This table collects calculated surface energy, work function and density of states near the Fermi level for 9 films that contain silicon, obtained with PBEsol as implemented in GPAW.

| crystal | crystal structure | film | surface energy (J/m²) | work function (eV) | DOS within 0.2 eV of the Fermi level (states/eV per atom) |
|---|---|---|---|---|---|
| CoNiSi4(001) | C2/m | 19.3 Å | 2.017 | 5.1 | 0.3 |
| NiSi(001) | Pnma | 13.8 Å | 2.130 | 4.5 | 0.4 |
| Co2NiSi6(100) | I4/mmm | 5.6 Å | 1.895 | 4.9 | 0.5 |
| Ti2Si3Ge(110) | C222_1 | 17.9 Å | 1.901 | 4.8 | 0.5 |
| TiSi2(100) | Fddd | 9.5 Å | 2.356 | 4.0 | 0.6 |
| TiSiGe(001) | P2/c | 12.0 Å | 1.909 | 4.8 | 0.6 |
| NbSi2(0001) | P6_422 | 8.8 Å | 2.499 | 4.1 | 0.8 |
| Ti2WSi6(001) | C222 | 6.5 Å | 2.188 | 3.8 | 0.9 |
| CePt2Si2(100) | P4/nmm | 4.2 Å | 1.591 | 4.3 | 1.8 |

- Among these crystals, the largest work function belongs to CoNiSi4(001), at 5.1 eV, and the smallest to Ti2WSi6(001), at 3.8 eV.
- On the whole, the work function runs against the density of states near the Fermi level, with a higher density of states near the Fermi level usually accompanied by a smaller work function.
- This does not hold for CePt2Si2(100) and TiSi2(100). The density of states near the Fermi level of CePt2Si2(100) is higher (1.8 states/eV per atom against 0.6 states/eV per atom), while its work function is larger (4.3 eV against 4.0 eV).
- The 3 crystals that contain nickel have a mean work function of 4.8 eV, while the others average 4.3 eV.